Films that contain iron: net spin moment per atom and density of states near the Fermi level

The table below lists the net spin moment per atom and density of states near the Fermi level of 8 films that contain iron. All values were calculated with PW91 in SIESTA 5.4.2. For the geometry, structures that had previously been relaxed with PBEsol were used.

| crystal | crystal structure | film | net moment per atom (μB) | DOS within 0.2 eV of the Fermi level (states/eV per atom) |
|---|---|---|---|---|
| CsFe2As2(101) | I4/mmm | 3.6 Å | 0.90 | 0.733 |
| FeMoSi2(100) | P2_1 | 14.0 Å | 0.28 | 0.778 |
| FeNi(101) | P4/mmm | 10.1 Å | 1.68 | 0.832 |
| GaFe3(0001) | P6_3/mmc | 4.1 Å | 1.86 | 1.087 |
| Fe3Pt(111) | Cu3Au type | 4.2 Å | 2.26 | 1.088 |
| FeMo2(11-20) | CdI2 type | 4.3 Å | 0.77 | 1.209 |
| InFeCo2(110) | Heusler | 4.2 Å | 1.38 | 1.222 |
| FeNi3(100) | Pmmn | 4.0 Å | 1.23 | 1.223 |

I looked for a link between density of states near the Fermi level and net spin moment per atom but found none that was clear in these data. The density of states near the Fermi level ranged from 0.733 states/eV per atom for CsFe2As2(101) to 1.223 states/eV per atom for FeNi3(100).